Calculated surface energy and work function for films with (110) faces

For 11 films with (110) faces, surface energy and work function were calculated with PBEsol in PySCF 2.15.1, and the table gives the results.

```
crystal        crystal structure    film  surface energy (J/m²)  work function (eV)
LiPb(110)              CsCl type   9.9 Å                    0.5               3.670
InAu(110)                 P4/mmm  15.6 Å                    0.5               4.347
InAgAu(110)         half-Heusler   9.0 Å                    0.8               4.505
Sn(110)                 I4_1/amd   4.1 Å                    0.5               4.567
Cu(110)                      fcc   7.5 Å                    1.8               4.619
WSiGe(110)                  I4mm   4.6 Å                    2.1               4.649
HfOs(110)              CsCl type   9.1 Å                    3.0               4.747
NbAlRu2(110)             Heusler   4.3 Å                    2.7               4.812
Si(110)                 I4_1/amd  16.9 Å                    1.4               4.851
W(110)                       bcc  11.2 Å                    3.7               4.983
IrRuSiGe(110)               P4mm  10.3 Å                    1.4               5.106
```

A higher surface energy tends to go with a larger work function, though not without exceptions. The tendency fails for HfOs(110) and IrRuSiGe(110): surface energy 3.0 J/m² against 1.4 J/m², work function 4.747 eV against 5.106 eV. The crystal with the higher surface energy, HfOs(110), has the smaller work function. Work function ranges from 3.670 eV for LiPb(110) to 5.106 eV for IrRuSiGe(110).